# Overview of the band gaps of crystals that contain indium

Using SIESTA with LDA, I obtained the band gaps of 11 crystals that contain indium, listed in the table below. All calculations used structures that had previously been relaxed with PBE. Note on the mean atomic mass: it follows from the formula and does not depend on the calculations.

\begin{tabular}{lrrr}
\hline
crystal & structure & band gap (eV) & mean atomic mass (u) \\
\hline
InAgAu3 & P3m1 & 0.00 & 162.72 \\
InSn5 & F222 & 0.00 & 118.06 \\
AlInTe2 & R-3m & 0.00 & 99.25 \\
InBSb2 & R3m & 0.00 & 92.29 \\
GaIn4P5 & R3m & 0.26 & 68.39 \\
GaIn5N6 & Cm & 0.00 & 60.66 \\
AlIn5N6 & Cm & 0.18 & 57.09 \\
In2Ge2O7 & Fd-3m & 0.87 & 44.26 \\
YSc2InN4 & Cmmm & 0.68 & 43.71 \\
Sc2InN3 & I4/mmm & 0.45 & 41.13 \\
AlInO3 & R-3 & 2.30 & 37.96 \\
\hline
\end{tabular}

Crystals with a larger band gap tend to have a lower mean atomic mass, although the trend is not without exceptions. For In2Ge2O7 and Sc2InN3, the trend is reversed: In2Ge2O7 has the larger band gap of the two (0.87 eV and 0.45 eV), but the mean atomic mass of In2Ge2O7 (44.26 u) is higher than that of Sc2InN3 (41.13 u). Measured band gaps are usually larger than those obtained with LDA.